Computed density, volume per atom and band gap of crystals that contain mercury

We calculated the density, volume per atom and band gap of 8 crystals that contain mercury with PBE+SOC, using SIESTA, and collected the results in the table below. The mean atomic mass in the table comes straight from the formula, not from the calculations.

```
crystal	structure	density (g/cm³)	volume per atom (Å³)	band gap (eV)	mean atomic mass (u)
K2HgO2	I4/mmm	4.885	21.131	1.99	62.2
CsHgF3	cubic perovskite	6.605	19.634	0.98	78.1
HgSnTeSe	Pmm2	7.308	29.874	0.00	131.5
Cs2CdHgF6	Fm-3m	5.919	19.435	2.03	69.3
HgTe	rock salt	9.853	27.656	0.00	164.1
Cs2CdHgH6	Fm-3m	6.021	16.131	0.00	58.5
CaHgAsI	Pmm2	4.593	39.991	1.20	110.6
Cs2CdHgCl6	Fm-3m	4.276	30.735	0.76	79.2
```

The largest volume per atom in the table belongs to CaHgAsI (39.991 Å³), and the smallest to Cs2CdHgH6 (16.131 Å³). Crystals with a larger volume per atom tend to have a higher mean atomic mass as well, though not in every case. The trend does not hold for CaHgAsI and HgTe. The volume per atom is 39.991 Å³ for CaHgAsI and 27.656 Å³ for HgTe, while the mean atomic mass is 110.6 u for CaHgAsI, which is lower than the 164.1 u of HgTe. Among the 4 crystals that contain caesium, the mean volume per atom comes to 21.484 Å³. The other crystals reach a mean of 29.663 Å³.